We calculated the mean nearest-neighbour distance and maximum zone-centre phonon frequency without LO shift of 14 crystals of space group P4mm with rev-vdW-DF2, running the calculations in VASP. The table gathers the results. Unlike the other values, the mean atomic mass is simply worked out from the formula of each crystal.

```
crystal,mean nearest-neighbour distance (Å),"max. phonon at Γ, no LO shift (cm⁻¹)",mean atomic mass (u)
Fe2SeS,2.1939,407,55.68
SnPbO3,2.1524,635,74.78
CdPbO2,2.2661,464,87.90
CdSnS2,2.6448,283,73.81
LiAsO2,1.9268,594,28.46
HfPbO3,2.1496,561,86.74
MgPbO2,2.1048,554,65.88
MgTiO3,1.8851,805,24.03
CaSnO2,2.2155,457,47.70
MgSn3O4,2.1470,625,55.55
GeSnS2,2.6151,204,63.86
ZnGeO2,2.0221,561,42.50
PbZrO3,2.1496,548,69.28
MgGeO2,2.0047,659,32.23
```

Sort the rows by maximum zone-centre phonon frequency without LO shift and the mean nearest-neighbour distance mostly drops as you go, so a higher maximum zone-centre phonon frequency without LO shift usually means a smaller mean nearest-neighbour distance. Not every pair follows this rule. SnPbO3 has a higher maximum zone-centre phonon frequency without LO shift than MgPbO2 (635 cm⁻¹ against 554 cm⁻¹), yet its mean nearest-neighbour distance is larger: 2.1524 Å against 2.1048 Å. Of all the crystals listed, CdSnS2 has the largest mean nearest-neighbour distance and MgTiO3 the smallest mean nearest-neighbour distance, with 2.6448 Å and 1.8851 Å.